Band gap and net spin moment per atom of crystals that contain iron

The table below covers 8 crystals that contain iron. The band gap and net spin moment per atom in it were calculated with LAK, using VASP. The structures weren't relaxed again. They had been relaxed with r2SCAN before. The mean atomic mass isn't something we calculated. It follows directly from the formula.

```
crystal     structure  band gap (eV)  net moment per atom (μB)  mean atomic mass (u)
TiFePbBiO6       Imm2           1.71                      0.50                 61.59
InFeO3            R3c           1.47                      1.00                 43.73
CaSc2FeO6         R-3           0.89                      0.20                 28.18
ZnFe4NiO8         R3m           0.87                      1.57                 33.96
Mg3FeO4         Pm-3m           0.00                      0.50                 24.09
Fe2B           I4/mcm           0.00                      1.61                 40.83
Sr2NbFeO6      P4/mmm           0.00                      0.49                 42.00
FeRuBi2O6          Cm           0.00                      0.60                 67.09
```

If you try to match mean atomic mass against band gap, nothing systematic comes out here.